This data set lists the bulk modulus and formation energy of 11 crystals of space group Pm. All values were calculated with MACE-MPA-0 in MACE.

```
crystal      bulk modulus (GPa)  formation energy (eV/atom)
Zn2BeHgTe4                   47                      -0.347
AlGa2InSb3P                  49                      -0.168
GeSn2N4                     130                       0.172
Ni3Pd2PtSi3                 166                      -0.567
Ni6IrRuSi8                  167                      -0.543
TiPt7Si8                    179                      -0.668
NiPtSi                      184                      -0.588
CoPt5Si5Ge                  191                      -0.527
Fe3Co2Ni6Pt                 192                      -0.053
Fe2NiPtB4                   256                      -0.132
TaNbVN3                     322                      -0.973
```

The values of formation energy span from -0.973 eV/atom (TaNbVN3) up to 0.172 eV/atom (GeSn2N4). Across these entries, bulk modulus does not follow formation energy in any obvious way. Splitting the table, the 5 crystals that contain silicon average -0.579 eV/atom in formation energy, and the remainder -0.250 eV/atom.